For 7 point defects in crystals that contain selenium, the maximum gap near the Fermi level and maximum atomic spin moment were calculated with PBEsol using SIESTA, and the results are given below. Before these calculations, the structures had been relaxed with r2SCAN.

\begin{tabular}{lrrrr}
\hline
crystal & crystal structure & defect & max. gap near the Fermi level (eV) & max. spin moment of an atom (μB) \\
\hline
Sr3Te2Se & P-6m2 & Se vacancy, cell of 23 atoms & 1.4 & 0.00 \\
MgHgTeSe & R3m & Mg-on-Te antisite, cell of 28 atoms & 1.0 & 0.00 \\
ZnSe & wurtzite & Pd-doped, cell of 36 atoms & 0.8 & 0.84 \\
Bi2SeO2 & I4/mmm & Re-doped, cell of 45 atoms & 0.3 & 1.39 \\
Cr2CdSe4 & spinel & Cd vacancy, cell of 27 atoms & 0.3 & 2.99 \\
CrAgSe2 & R3m & Rb-doped, cell of 28 atoms & 0.2 & 3.08 \\
CdSe & wurtzite & Mn-doped, cell of 36 atoms & 0.5 & 4.43 \\
\hline
\end{tabular}

As a tendency, the maximum atomic spin moment was smaller for crystals with a larger maximum gap near the Fermi level. One exception was Mn-doped CdSe: its maximum gap near the Fermi level was larger than that of Re-doped Bi2SeO2 (0.5 eV against 0.3 eV), yet its maximum atomic spin moment was larger (4.43 μB against 1.39 μB).